# Band gap, density and mean nearest-neighbour distance for a set of crystals of space group P6_3/mmc

r2SCAN calculations in the unnamed code give the band gap, density and mean nearest-neighbour distance of the 13 crystals of space group P6_3/mmc listed here. The mean atomic mass follows directly from each formula.

| crystal | band gap (eV) | density (g/cm³) | mean atomic mass (u) | mean nearest-neighbour distance (Å) |
|---|---|---|---|---|
| CaF2 | 6.9 | 3.599 | 26.0 | 2.363 |
| Li2CO3 | 4.7 | 2.166 | 12.3 | 1.605 |
| AlAgO2 | 1.9 | 6.293 | 41.7 | 1.965 |
| YN | 1.1 | 4.983 | 51.5 | 2.320 |
| LaN | 0.6 | 5.900 | 76.5 | 2.481 |
| WN | 0.0 | 16.252 | 98.9 | 2.164 |
| Mn3Pt | 0.0 | 12.824 | 90.0 | 2.399 |
| NiSi | 0.0 | 4.780 | 43.4 | 2.228 |
| TaPd3 | 0.0 | 13.646 | 125.1 | 2.733 |
| TiN | 0.0 | 4.617 | 30.9 | 2.018 |
| Ni3Sn | 0.0 | 9.765 | 73.7 | 2.538 |
| MoN | 0.0 | 9.140 | 55.0 | 2.155 |
| TaNi3 | 0.0 | 12.373 | 89.3 | 2.500 |

Of all entries, TaPd3 has the largest mean nearest-neighbour distance (2.733 Å) and Li2CO3 the smallest (1.605 Å). In most cases, the crystals with the larger mean nearest-neighbour distance also have the higher mean atomic mass. Compare CaF2 with MoN: mean nearest-neighbour distance 2.363 Å against 2.155 Å, mean atomic mass 26.0 u against 55.0 u. The mean nearest-neighbour distance of CaF2 is larger, and still its mean atomic mass is lower. Ni3Sn and WN also run against the tendency, since the mean nearest-neighbour distance is larger for Ni3Sn (2.538 Å against 2.164 Å) but the mean atomic mass of Ni3Sn (73.7 u) is lower than that of WN (98.9 u). For CaF2, mean nearest-neighbour distance 2.363 Å and mean atomic mass 26.0 u, for Mn3Pt, 2.399 Å and 90.0 u: close in mean nearest-neighbour distance, clearly apart in mean atomic mass.